# Densities of states near the Fermi level across crystals that contain platinum, calculated values

For 9 crystals that contain platinum I calculated the densities of states near the Fermi level with PBE in FLEUR. The results are in the table that follows. Structural relaxation was done separately, with PBEsol, before the calculations reported here. Unlike the calculated columns, the mean atomic mass needs nothing beyond the formula.

| crystal | DOS within 0.2 eV of the Fermi level (states/eV per atom) | mean atomic mass (u) |
|---|---|---|
| Pt4Ru (Immm) | 1.289 | 176.3 |
| ZrNiPt2Ge4 (Pm) | 0.504 | 103.8 |
| PtTe2 (CdI2 type) | 0.422 | 150.1 |
| Al3Pt2 (P-3m1) | 0.173 | 94.2 |
| Ni3Pt3Sb2 (P-4m2) | 0.896 | 125.6 |
| LiPt7 (Fm-3m) | 1.060 | 171.6 |
| NiPd2PtSi2 (P3m1) | 0.351 | 87.1 |
| GaPt2Sb (Pmn2_1) | 0.258 | 145.4 |
| NiPtSiGe (Pmc2_1) | 0.254 | 88.6 |

The density of states near the Fermi level ranges from 0.173 states/eV per atom for Al3Pt2 to 1.289 states/eV per atom for Pt4Ru. Crystals with a higher mean atomic mass tend to have a higher density of states near the Fermi level as well, though not in every case. An example against the trend: PtTe2 has a higher mean atomic mass than Ni3Pt3Sb2, 150.1 u compared with 125.6 u, and still a lower density of states near the Fermi level, 0.422 states/eV per atom compared with 0.896 states/eV per atom.